For 12 crystals of two elements, revPBE+D3(BJ) calculations in SIESTA yield the mean nearest-neighbour distance and minimum direct gap shown in the table. The calculations do not produce the mean atomic mass. The formula determines it.

| crystal | mean nearest-neighbour distance (Å) | minimum direct gap (eV) | mean atomic mass (u) |
|---|---|---|---|
| Ga2O3 (C2/m) | 1.89 | 2.075 | 37.5 |
| Cs2O (R-3m) | 2.86 | 1.674 | 93.9 |
| Si3N4 (I-43d) | 1.74 | 4.263 | 20.0 |
| Sb2Te3 (Pnma) | 2.94 | 0.327 | 125.3 |
| MgO (rock salt) | 2.11 | 4.773 | 20.2 |
| InSe (C2/m) | 2.71 | 0.978 | 96.9 |
| MgSe (rock salt) | 2.72 | 2.894 | 51.6 |
| RbH (rock salt) | 3.00 | 3.099 | 43.2 |
| CdSe (zinc blende) | 2.66 | 0.825 | 95.7 |
| Ge3N4 (I-43d) | 1.87 | 1.804 | 39.1 |
| BeO (wurtzite) | 1.65 | 7.616 | 12.5 |
| SrF2 (Pnma) | 2.49 | 7.211 | 41.9 |

In general, where the mean nearest-neighbour distance is larger, the mean atomic mass is higher too. The trend fails for RbH against InSe: RbH leads in mean nearest-neighbour distance (3.00 Å against 2.71 Å), but its mean atomic mass is lower (43.2 u against 96.9 u). Ge3N4 and MgO form another counterexample. MgO carries the larger mean nearest-neighbour distance of the two, 2.11 Å to 1.87 Å, yet MgO ends up with a lower mean atomic mass, 20.2 u versus 39.1 u. At 3.00 Å, the mean nearest-neighbour distance of RbH is the largest in the set. BeO has the smallest, 1.65 Å.